### Point defects in crystals that contain sulfur: change in volume per atom, maximum gap near the Fermi level and distance to the site's neighbours

The table below gives the change in volume per atom, maximum gap near the Fermi level and distance to the site's neighbours of 8 point defects in crystals that contain sulfur. All values were obtained from PBEsol calculations carried out in GPAW.

```
crystal    crystal structure                      defect  change in volume (%)  max. gap near the Fermi level (eV)  mean distance to neighbours (Å)
K2MnS2                  Ibam                      25% Ba                  −2.3                                0.33                             3.36
AlGa2InS6                 R3  Zn-doped, cell of 30 atoms                   0.0                                1.09                             2.53
Li3BS3                  Pnma  Si-doped, cell of 28 atoms                   1.1                                1.03                             2.13
MgZn2CdS4                R3m  Al-doped, cell of 32 atoms                   1.3                                1.57                             2.32
Zn4SeS3                 P3m1                    16.7% As                   1.4                                0.23                             2.45
Rb2GeS3                 C2/m                    5.56% Br                   1.5                                1.19                             2.82
Cu2ZnSnS4                I-4                      25% Cl                   1.8                                0.89                             2.59
Zn2SeS                  P3m1                    16.7% Al                   1.9                                1.08                             2.37
```

Within this set, the maximum gap near the Fermi level does not vary with the distance to the site's neighbours in any systematic way. Values of the maximum gap near the Fermi level range from 0.23 eV for Zn4SeS3 with 16.7% As to 1.57 eV for Al-doped MgZn2CdS4.